# Crystals that contain carbon: Fermi velocity, density of states near the Fermi level and mean nearest-neighbour distance

Below are the calculated Fermi velocity, density of states near the Fermi level and mean nearest-neighbour distance of 12 crystals that contain carbon. The calculations used r2SCAN as implemented in the unnamed code.

```
crystal	structure	mean Fermi velocity (×10⁵ m/s)	DOS within 0.2 eV of the Fermi level (states/eV per atom)	mean nearest-neighbour distance (Å)
VWMoC	P3m1	2.70	0.931	2.3272
ZrNbCN	Pmm2	3.15	0.695	2.2543
TaWC2	Pmm2	3.72	0.596	2.2129
WSiC	I4mm	5.02	0.583	2.1460
Mo2C	CdI2 type	6.51	0.466	2.1113
TiCrC2	R-3m	3.11	0.447	2.0721
Sc2CN	P4/mmm	5.39	0.426	2.2916
TiVC2	P4/mmm	4.59	0.408	2.1101
Zr2BC	P-3m1	5.31	0.398	2.3933
ScC2	P6/mmm	6.77	0.326	1.8898
HfWC	P3m1	2.39	0.242	2.1848
GeSn2C	P3m1	4.01	0.161	2.3275
```

Knowing the Fermi velocity of a crystal in this set says little about its mean nearest-neighbour distance. Of all the entries, Zr2BC reaches the largest mean nearest-neighbour distance and ScC2 the smallest, with 2.3933 Å and 1.8898 Å respectively.